The table that follows gives calculated values of shear modulus, longitudinal speed of sound and elastic constant C12 for 9 crystals of space group P6_3mc. All calculations were run in MACE with MACE-MPA-0.

| crystal | shear modulus (GPa) | longitudinal speed of sound (km/s) | C12 (GPa) |
|---|---|---|---|
| MgIn2SbP | 15 | 3.559 | 30.03 |
| BaIn2SbP | 19 | 3.472 | 24.29 |
| CaIn2SbP | 20 | 3.743 | 23.22 |
| SrIn2SbP | 20 | 3.596 | 22.87 |
| HfSiC2 | 26 | 5.163 | 128.91 |
| LuPdGe | 39 | 4.010 | 120.57 |
| TiAlMoC | 106 | 7.703 | 138.71 |
| CrAlWC | 106 | 6.188 | 144.85 |
| TiAlWC | 120 | 6.662 | 159.40 |

Broadly speaking, longitudinal speed of sound and shear modulus move together: the crystals whose longitudinal speed of sound is higher mostly show a higher shear modulus. Counter to this trend, the longitudinal speed of sound of MgIn2SbP (3.559 km/s) is higher than that of BaIn2SbP (3.472 km/s), and yet the shear modulus of MgIn2SbP (15 GPa) is lower than that of BaIn2SbP (19 GPa). The series MgIn2SbP 3.559 km/s, CaIn2SbP 3.743 km/s, SrIn2SbP 3.596 km/s, BaIn2SbP 3.472 km/s descends one group of the periodic table, yet the longitudinal speed of sound neither rises nor falls steadily along it. Within this set, TiAlMoC shows the highest longitudinal speed of sound and BaIn2SbP the lowest.